On the mean nearest-neighbour distance and density of crystals that contain palladium

For 7 crystals that contain palladium I calculated the mean nearest-neighbour distance and density with EAM, using LAMMPS 22 Jul 2025, and the following table sets out the results. One column differs from the others: the mean atomic mass is given by the formula, not by the calculations.

| crystal | structure | mean nearest-neighbour distance (Å) | density (g/cm³) | mean atomic mass (u) |
|---|---|---|---|---|
| Fe4Co3Pd | Cmmm | 2.4660 | 8.9 | 63.3 |
| Co3Pd | P-3m1 | 2.5316 | 9.6 | 70.8 |
| Co3Pd | Fm-3m | 2.5016 | 9.8 | 70.8 |
| CoNiPd2 | Pmmm | 2.6363 | 10.4 | 82.6 |
| CoPd8 | I4/mmm | 2.6981 | 11.7 | 101.1 |
| Pd3Pt | R-3m | 2.7420 | 14.5 | 128.6 |
| PdPt3Mo2 | Pmm2 | 2.7469 | 15.8 | 147.3 |

At one end of the range in mean nearest-neighbour distance stands PdPt3Mo2 with 2.7469 Å, at the other Fe4Co3Pd with 2.4660 Å. If I compare two crystals from the table, the one with the larger mean nearest-neighbour distance more often than not has the higher mean atomic mass.